**Calculated values for films with (11-20) faces, ionisation energy and maximum atomic spin moment**

The following table gives calculated ionisation energy and maximum atomic spin moment for 6 films with (11-20) faces. The calculations used PBE and were carried out in CP2K. Before these calculations, all structures had been relaxed with PBEsol.

\begin{tabular}{lrrrr}
\hline
crystal & crystal structure & film & ionisation energy (eV) & max. spin moment of an atom (μB) \\
\hline
Mg3Zn5Ni2O10(11-20) & – & 8 Å, Ni at the surface & 5.2 & 1.556 \\
MnHgSeS(11-20) & P3m1 & 8.3 Å & 5.0 & 4.720 \\
LiCrPBr(11-20) & P3m1 & 5.3 Å & 4.8 & 3.747 \\
MnCdTeSe(11-20) & R3m & 6.5 Å & 4.6 & 4.801 \\
CrCdTeS(11-20) & P3m1 & 3.8 Å & 4.3 & 4.062 \\
NaCrSe2(11-20) & R-3m & 7.4 Å & 4.2 & 3.451 \\
\hline
\end{tabular}

In this table, ionisation energy and maximum atomic spin moment show no clear relation to each other. Group the rows into the 3 crystals that contain selenium and the rest. The first group has a mean maximum atomic spin moment of 4.324 μB, the second a mean of 3.122 μB.